**Calculated minimum direct gap, density and formation energy of crystals that contain tantalum**

Given below: minimum direct gap, density and formation energy of 13 crystals that contain tantalum. All values were calculated with PBE, using CP2K 2026.2.

```
crystal    structure  minimum direct gap (eV)  density (g/cm³)  formation energy (eV/atom)
Ta3N5           Imm2                    1.552             11.1                     -1.0561
YTaO4          P-4m2                    2.839              8.0                     -3.0953
LaTaO4          P2/c                    4.257              7.6                     -3.2683
LiTaO3          Pnma                    2.534              7.3                     -2.6785
CaTa2O6     P4_2/mnm                    2.611              7.2                     -3.0082
Sr2TaBiO6       I4/m                    2.771              7.2                     -2.5488
LaTaO4         I-4m2                    3.045              6.5                     -3.1305
Ta3VO10          P-4                    2.242              6.4                     -2.7416
Y3TaO7        C222_1                    3.924              6.2                     -3.4776
TaNbAl2O8         P2                    3.501              6.1                     -2.8647
K2TaNbO6          Pm                    2.558              5.6                     -2.6253
TaV2SbO10         P4                    1.679              5.1                     -2.0824
TaVO5           I4mm                    0.162              4.3                     -2.4184
```

Crystals with a higher formation energy mostly have a smaller minimum direct gap. This does not hold for Sr2TaBiO6 and Ta3VO10. The formation energy of Sr2TaBiO6, -2.5488 eV/atom, exceeds the -2.7416 eV/atom of Ta3VO10, but the minimum direct gap of Sr2TaBiO6 is larger: 2.771 eV against 2.242 eV. Average minimum direct gap of the 3 crystals that contain vanadium: 1.361 eV. Of the others: 2.959 eV. LaTaO4 (P2/c) has the largest minimum direct gap in the table, 4.257 eV, and TaVO5 the smallest, 0.162 eV.